Calculated minimum optical phonon frequency and net spin moment per atom for crystals of the Cu3Au type

The table lists the minimum optical phonon frequency and net spin moment per atom of 13 crystals of the Cu3Au type, all calculated with PBE in VASP.

| crystal | min. optical phonon at Γ (cm⁻¹) | net moment per atom (μB) |
|---|---|---|
| VAg3 | 104 | 0.9 |
| Fe3Si | 208 | 1.6 |
| InFe3 | 131 | 1.8 |
| CrRh3 | 160 | 0.3 |
| InNi3 | 125 | 0.2 |
| TiCo3 | 176 | 0.7 |
| FeCo3 | 189 | 1.9 |
| Co3Ir | 133 | 1.3 |
| TiAg3 | 92 | 0.5 |
| Co3W | 150 | 0.2 |
| Ni3Pd | 159 | 0.6 |
| CrAl3 | 222 | 0.7 |
| Ce3Sn | 88 | 0.7 |

Averaged over the 3 crystals that contain iron, the net spin moment per atom comes to 1.8 μB. For the remaining crystals the mean is 0.6 μB. The minimum optical phonon frequency does not follow the net spin moment per atom in any clear way here.